Below you'll find degree of spin polarisation near the Fermi level and net spin moment per atom for 7 crystals that contain zinc. These are calculated values. I used VASP 6.6.1 with SCAN. The structures were relaxed first, with PBEsol. These calculations used them as they were. The mean atomic mass isn't a calculated result. It follows from the formula.

```
crystal     structure  degree of spin polarisation (%)  net moment per atom (μB)  mean atomic mass (u)
Mn3ZnO4          R-3m                               59                     1.875                  36.8
Mn2ZnS3          Immm                               24                     1.650                  45.2
Mn2ZnAl        P4/mmm                               50                     1.466                  50.6
Mn2ZnNi4Ge       C2/m                                3                     1.111                  60.3
ZnCo          WC type                               61                     0.877                  62.2
ZnCoTeO          P3m1                               63                     0.639                  67.0
LaMnZn2        P4/mmm                               10                     0.895                  81.2
```

There is a rough inverse trend. A larger net spin moment per atom mostly comes with a lower mean atomic mass. It doesn't hold for every pair. LaMnZn2 has a net spin moment per atom of 0.895 μB and ZnCo one of 0.877 μB. Still, the mean atomic mass of LaMnZn2 (81.2 u) is higher than that of ZnCo (62.2 u). ZnCoTeO has the smallest net spin moment per atom here, 0.639 μB. At the other end is Mn3ZnO4, with 1.875 μB.